### Table of lattice parameter a and band gap for crystals of space group P6_3/mmc that contain oxygen

For 6 crystals of space group P6_3/mmc that contain oxygen, we calculated the lattice parameter a and band gap with PBEsol, using the unnamed code. The results are collected in the table below.

```
crystal  a (Å)  band gap (eV)
LuAlO3    3.37            3.4
CuScO2    3.20            2.3
Li2O2     3.12            2.2
KCrO2     3.05            1.0
NiAgO2    2.90            0.0
LiNbO2    2.89            1.7
```

Of all entries, LuAlO3 has the largest band gap (3.4 eV), while NiAgO2 has the smallest (0.0 eV). The band gap and the lattice parameter a broadly follow each other in this table: where one is larger, the other is mostly larger. An example that does not fit is LiNbO2, whose band gap (1.7 eV) is larger than that of KCrO2 (1.0 eV), although its lattice parameter a (2.89 Å) is smaller than that of KCrO2 (3.05 Å).